# Calculated change in volume per atom, distance to the site's neighbours and density of states near the Fermi level of point defects in crystals that contain molybdenum

The following table contains the change in volume per atom, distance to the site's neighbours and density of states near the Fermi level of 17 point defects in crystals that contain molybdenum. None of the values are measured. They were obtained from calculations with HSE06 in the unnamed code.

```
crystal     crystal structure                      defect  change in volume (%)  mean distance to neighbours (Å)  DOS within 0.4 eV of the Fermi level (states/eV per atom)
PtMo3                   Pm-3n  Cu-doped, cell of 32 atoms                -0.610                            2.723                                                       0.75
Nb4WMo3                P4/mmm  Cr-doped, cell of 32 atoms                -0.667                            2.740                                                       0.61
Mo2C                    P-31m  Nb-doped, cell of 27 atoms                 0.654                            2.137                                                       0.48
Mo3Sn                   Pm-3n  Bi-doped, cell of 32 atoms                 0.558                            2.865                                                       0.46
Mo                        bcc                    3.12% Sr                 1.778                            2.836                                                       0.44
Ir3Mo                P6_3/mmc                      25% Nb                 0.759                            2.733                                                       0.44
Nb3Mo13                 Pm-3m  Ti-doped, cell of 32 atoms                 0.126                            2.752                                                       0.42
Al2WMo5                 P-4m2  Mn-doped, cell of 32 atoms                -1.110                            2.831                                                       0.39
Nb2AlMo2C3           P6_3/mmc                       25% W                 0.063                            2.076                                                       0.36
MoP                   WC type  Zr-doped, cell of 36 atoms                 1.462                            2.520                                                       0.33
HfNb3Mo2N6               P3m1                     4.17% O                 0.483                            2.292                                                       0.30
BaMoO3       cubic perovskite                       25% K                -1.988                            2.831                                                       0.29
MoN                    P6_3mc                    12.5% Ir                 0.994                            2.231                                                       0.24
TaMoN                  P4/nmm  Nb-doped, cell of 24 atoms                 0.009                            2.218                                                       0.22
Al5Mo                    R-3c   W-doped, cell of 48 atoms                 0.005                            2.774                                                       0.21
Al3Ru4Mo               I4/mmm  Cu-doped, cell of 32 atoms                 0.045                            2.637                                                       0.17
MoP2                   Cmc2_1                    8.33% Ag                 1.633                            2.589                                                       0.12
```

No clear connection between the change in volume per atom and the distance to the site's neighbours can be seen among these crystals. Among the crystals in the table, Mo with 3.12% Sr has the largest change in volume per atom, at 1.778 %, and BaMoO3 with 25% K the smallest, at -1.988 %.